Crystals of space group Cmcm: formation energies

The table holds calculated formation energies of 8 crystals of space group Cmcm. Method: r2SCAN. Program: VASP 6.6.1. No calculation is needed for the mean atomic mass. The formula gives it.

| crystal | mean atomic mass (u) | formation energy (eV/atom) |
|---|---|---|
| SrPb | 147 | -0.73 |
| CuI | 95 | -0.03 |
| HfCo2SiGe | 79 | -0.53 |
| Ca2AuP | 77 | -0.99 |
| NiPbO2 | 74 | -1.04 |
| TiNb2N3 | 46 | -1.51 |
| MgSnO3 | 38 | -2.20 |
| VZnO3 | 33 | -2.26 |

The formation energy is highest for CuI (-0.03 eV/atom) and lowest for VZnO3 (-2.26 eV/atom). Where the mean atomic mass is higher, the formation energy is mostly higher too. SrPb does not follow this. Its mean atomic mass is higher than that of CuI, 147 u against 95 u. Yet its formation energy is lower: -0.73 eV/atom against -0.03 eV/atom. The crystals that contain oxygen number 3. Their formation energy is -1.83 eV/atom on average, against -0.76 eV/atom for the others.